## Computed net spin moment per atom and mean nearest-neighbour distance for films that contain oxygen

Each row of the table is one of 6 films that contain oxygen, and the columns give the net spin moment per atom and mean nearest-neighbour distance. These values were obtained by calculation with r2SCAN in the unnamed plane-wave code.

```
crystal         crystal structure    film  net moment per atom (μB)  mean nearest-neighbour distance (Å)
Sr2VO4(001)                I4/mmm  12.6 Å                       0.1                                2.112
CaVO3(100)                   Pnma   8.0 Å                       0.2                                1.926
CoAs2O6(11-20)              P-31m   9.6 Å                       0.3                                1.809
VO2(100)                     Pnma   4.6 Å                       0.3                                1.783
TiNiO3(10-11)                 R-3   8.4 Å                       0.4                                1.856
GdNbO4(101)                I4_1/a  14.2 Å                       1.2                                1.942
```

Knowing the net spin moment per atom of a crystal in this table tells you little about its mean nearest-neighbour distance. Start by finding the ends of the range. Sr2VO4(001) has the largest mean nearest-neighbour distance in the table, 2.112 Å, and VO2(100) has the smallest mean nearest-neighbour distance, 1.783 Å.